**Band gaps of crystals of the CdI2 type**

Below are the band gaps of 6 crystals of the CdI2 type. The values come from mBEEF calculations done in VASP 6.6.1, not from measurement. Before these calculations, the structures had been relaxed with r2SCAN+D3(BJ). Keep in mind that the mean atomic mass comes from the formula alone, not from the calculations.

| crystal | band gap (eV) | mean atomic mass (u) |
|---|---|---|
| SiTe2 | 0.0 | 94 |
| PdSe2 | 0.0 | 88 |
| NiSe2 | 0.0 | 72 |
| SiSe2 | 1.0 | 62 |
| SiS2 | 2.0 | 31 |
| SiO2 | 7.3 | 20 |

Down one group (SiO2 7.3 eV, SiS2 2.0 eV, SiSe2 1.0 eV, SiTe2 0.0 eV), the band gap decreases without exception. In most cases, the crystal with the higher mean atomic mass has the smaller band gap. If we take only the 3 crystals that contain selenium, the mean band gap is 0.3 eV, compared with 3.1 eV for the remaining ones.